Point defects in crystals that contain manganese: distance to the site's neighbours and change in volume per atom

Data: distance to the site's neighbours and change in volume per atom of 16 point defects in crystals that contain manganese, each value calculated in the unnamed plane-wave code with PBE.

```
crystal,crystal structure,defect,mean distance to neighbours (Å),change in volume (%)
MnO2,P4_2nm,"H-doped, cell of 36 atoms",1.9257,0.08
MnAl2O4,spinel,"Fe-doped, cell of 56 atoms",1.9954,-0.24
Mn5O8,C2/m,"Fe-doped, cell of 26 atoms",2.0326,-0.39
V2Mn2O7,C2/m,"Fe-doped, cell of 33 atoms",2.1030,-0.55
Mn2AlB2,Cmmm,"Mo-doped, cell of 25 atoms",2.2371,2.88
MnZnS2,Cm,"Mg-doped, cell of 32 atoms",2.4487,0.90
MnFe6Co,P4/mmm,"Cu-doped, cell of 32 atoms",2.4891,0.02
MnIn2FeO6,P-6m2,4.17% Cl,2.4967,3.76
MnHgSe2,Cm,"Cr-doped, cell of 32 atoms",2.5297,-0.21
MnZn4Se5,R3m,"Ga-doped, cell of 30 atoms",2.5607,0.87
MnHgO3,cubic perovskite,25% Ag,2.7110,-0.96
MnZn,CsCl type,"Cd-doped, cell of 32 atoms",2.7134,1.84
Mn3NiTe4,P2/m,25% Sb,2.7473,-3.03
MnSe,rock salt,"Ga-doped, cell of 28 atoms",2.7569,0.50
Na4Li2MnCl8,I4/mmm,"Se-doped, cell of 30 atoms",2.7816,2.00
MgMnTe2,P-4m2,"In-doped, cell of 32 atoms",2.9684,0.96
```

- In the table, MnIn2FeO6 with 4.17% Cl has the largest change in volume per atom, at 3.76 %, and Mn3NiTe4 with 25% Sb has the smallest change in volume per atom, at -3.03 %.
- No clear connection between the distance to the site's neighbours and the change in volume per atom can be seen here.
- Cd-doped MnZn and Mn3NiTe4 with 25% Sb have nearly the same distance to the site's neighbours (2.7134 Å and 2.7473 Å) but clearly different values of change in volume per atom (1.84 % and -3.03 %).